Density, volume per atom and band gap of crystals of space group P4mm that contain oxygen

The values in the table were obtained from LDA calculations in SIESTA and cover the density, volume per atom and band gap of 15 crystals of space group P4mm that contain oxygen. The mean atomic mass was derived from the formula of each crystal rather than calculated. We expected LDA to underestimate the volumes slightly, and therefore to give densities slightly above measured values.

| crystal | mean atomic mass (u) | density (g/cm³) | volume per atom (Å³) | band gap (eV) |
|---|---|---|---|---|
| CoIrSb2O6 | 59 | 8.6 | 11.44 | 0.00 |
| BaZrNbSnO6 | 54 | 6.5 | 13.60 | 0.00 |
| BaSrPb2O6 | 74 | 7.8 | 15.61 | 0.00 |
| BaZrNbPbO6 | 62 | 7.6 | 13.65 | 0.00 |
| CaCuSn2O4 | 51 | 5.9 | 14.17 | 0.00 |
| GeSnO2 | 56 | 6.1 | 15.14 | 0.42 |
| BaSnO2 | 72 | 6.9 | 17.22 | 0.51 |
| SnPbO3 | 75 | 9.1 | 13.67 | 0.95 |
| SrPbO2 | 82 | 8.1 | 16.71 | 1.21 |
| MgSnO3 | 38 | 4.7 | 13.42 | 1.28 |
| CaSnO2 | 48 | 4.8 | 16.59 | 1.39 |
| KNbO3 | 36 | 4.8 | 12.45 | 1.43 |
| NaNbO3 | 33 | 4.5 | 12.11 | 1.56 |
| LiNbO3 | 30 | 4.1 | 12.10 | 1.59 |
| SrTiO3 | 37 | 5.3 | 11.53 | 1.80 |

Crystals with a larger band gap mostly had a lower density. The tendency did not hold for SrPbO2 and CaCuSn2O4. Although the band gap of SrPbO2 was larger (1.21 eV, compared with 0.00 eV), its density came out higher (8.1 g/cm³, compared with 5.9 g/cm³). The tendency was also broken by SnPbO3 and BaZrNbSnO6. At 0.95 eV, the band gap of SnPbO3 was larger than the 0.00 eV of BaZrNbSnO6, but the density of SnPbO3, at 9.1 g/cm³, was higher than the 6.5 g/cm³ found for BaZrNbSnO6. The band gap decreased step by step along LiNbO3 1.59 eV, NaNbO3 1.56 eV, KNbO3 1.43 eV, where only one element changed, going down its group.